Computed defect formation energy and outward shift of the neighbours for titanium vacancies in crystals that contain titanium

The table lists the defect formation energy and outward shift of the neighbours of 13 titanium vacancies in crystals that contain titanium, calculated with PBEsol in Quantum ESPRESSO.

| crystal | crystal structure | defect | defect formation energy (eV) | mean outward shift of neighbours (Å) |
|---|---|---|---|---|
| BaTiO3 | cubic perovskite | Ti vacancy, cell of 34 atoms | 14.44 | 0.205 |
| ZrTi2N3 | I4/mmm | Ti vacancy, cell of 29 atoms | 3.13 | 0.090 |
| TiSi | Cmmm | Ti vacancy, +0.8% biaxial strain in the (010) plane, cell of 31 atoms | 0.34 | -0.062 |
| Ti3CN2 | P-3m1 | Ti vacancy (next to 6 N), cell of 23 atoms | 4.47 | 0.073 |
| HfTiO4 | P2_1/m | Ti vacancy, cell of 23 atoms | 14.31 | 0.199 |
| HfTiN2 | Pmmn | Ti vacancy, cell of 31 atoms | 3.29 | 0.056 |
| HfTi2 | P-3m1 | Ti vacancy (next to 12 Ti), cell of 23 atoms | 2.17 | -0.037 |
| Zr3TiN4 | Pm-3m | Ti vacancy, cell of 31 atoms | 2.59 | 0.140 |
| Ti2SiGe | Pmmm | Ti vacancy (site 2 of 2), cell of 31 atoms | 1.92 | -0.056 |
| TiB2 | P6/mmm | Ti vacancy, cell of 23 atoms | 5.94 | -0.003 |
| Ti3Al | P6_3/mmc | Ti vacancy, cell of 23 atoms | 2.06 | -0.020 |
| Zr2HfTiN4 | R3m | Ti vacancy, cell of 31 atoms | 3.53 | 0.098 |
| Ti3Al5 | Pmmm | Ti vacancy (next to 10 Al and 2 Ti), cell of 31 atoms | 0.99 | -0.027 |

Across the table, a larger outward shift of the neighbours and a higher defect formation energy generally occur together. The Ti vacancy in Zr3TiN4 runs against this trend: its outward shift of the neighbours is larger than that of the Ti vacancy in TiB2 (0.140 Å against -0.003 Å), yet its defect formation energy is lower (2.59 eV against 5.94 eV).

Each defect is neutral, and its energy assumes that atoms are exchanged with the pure elements.